Calculated transverse speed of sound and Young's modulus (method PBEsol, code VASP) are tabulated for 11 crystals that contain indium.

| crystal | structure | transverse speed of sound (km/s) | Young's modulus (GPa) |
|---|---|---|---|
| In5As4P | Imm2 | 2.249 | 71.12 |
| Ga2InBi2As | I-4m2 | 1.664 | 49.64 |
| InAlSb2 | I-42d | 2.219 | 63.46 |
| InTe | Pnnm | 1.836 | 60.48 |
| InBAsN | P3m1 | 3.286 | 165.37 |
| InBSbP | P3m1 | 2.969 | 118.16 |
| AlIn2SbP2 | P3m1 | 2.410 | 69.92 |
| GaInTe5 | I-4 | 1.664 | 40.25 |
| Ga2InB2As5 | I-4m2 | 3.040 | 126.82 |
| In3BN4 | P-43m | 3.405 | 207.39 |
| ZrInAgTe3 | P2_1/m | 1.653 | 47.42 |

The transverse speed of sound ranges from 1.653 km/s for ZrInAgTe3 to 3.405 km/s for In3BN4. A higher transverse speed of sound mostly goes with a higher Young's modulus. AlIn2SbP2 and In5As4P do not follow this: AlIn2SbP2 has the higher transverse speed of sound (2.410 km/s against 2.249 km/s), but its Young's modulus is lower (69.92 GPa against 71.12 GPa). Splitting the table into the 4 crystals that contain boron and the rest gives mean transverse speeds of sound of 3.175 km/s and 1.956 km/s.